The table below lists the density and band gap of 7 crystals that contain oxygen, calculated with LDA in Quantum ESPRESSO 7.5.

| crystal | structure | density (g/cm³) | band gap (eV) |
|---|---|---|---|
| NbIrRu2O8 | Cmm2 | 8.1 | 0.00 |
| Sr2HfTiO6 | I4/m | 6.7 | 2.84 |
| Sr2HfTiO6 | Amm2 | 6.6 | 2.59 |
| NbMoO4 | P-42_1m | 6.3 | 0.00 |
| BaSrO2 | R-3m | 5.9 | 2.37 |
| LiNbCrO4 | Imma | 5.0 | 0.00 |
| AlBO3 | R-3c | 3.7 | 5.77 |

Within this set, the density does not follow the band gap in any recognizable way. Values of the density extend from 8.1 g/cm³ in the case of NbIrRu2O8 to 3.7 g/cm³ in the case of AlBO3.